# Computed Debye temperature and elastic constant C11 across crystals that contain aluminium

The table below lists the calculated Debye temperature and elastic constant C11 of 10 crystals that contain aluminium. All values were obtained with PET-OMAD-S in UPET 0.3.1.

```
crystal	elastic Debye temperature (K)	C11 (GPa)
ZrAlC2 (P4/mmm)	664	384.83
AlB3As2P2 (R3m)	611	223.76
LiAl2Rh (Heusler)	463	147.91
Al4Ag3 (I4/mmm)	304	143.91
Al4AsP3 (P3m1)	456	138.22
Al5B2As7 (R3m)	392	131.33
Al2AsN (P3m1)	386	129.62
Al3Ag (I4/mmm)	309	121.19
AlCuAg (half-Heusler)	153	107.30
AlIn2Sb2P (P3m1)	237	86.39
```

The elastic constant C11 and the Debye temperature tend to rise together: a higher elastic constant C11 usually comes with a higher Debye temperature. Not every pair follows the rule. For Al4Ag3 the elastic constant C11 is 143.91 GPa and for Al5B2As7 it is 131.33 GPa, yet the Debye temperature of Al4Ag3 (304 K) is lower than that of Al5B2As7 (392 K). The Debye temperature ranges from 153 K for AlCuAg to 664 K for ZrAlC2. The 3 crystals that contain silver have a mean Debye temperature of 255 K, the others one of 458 K.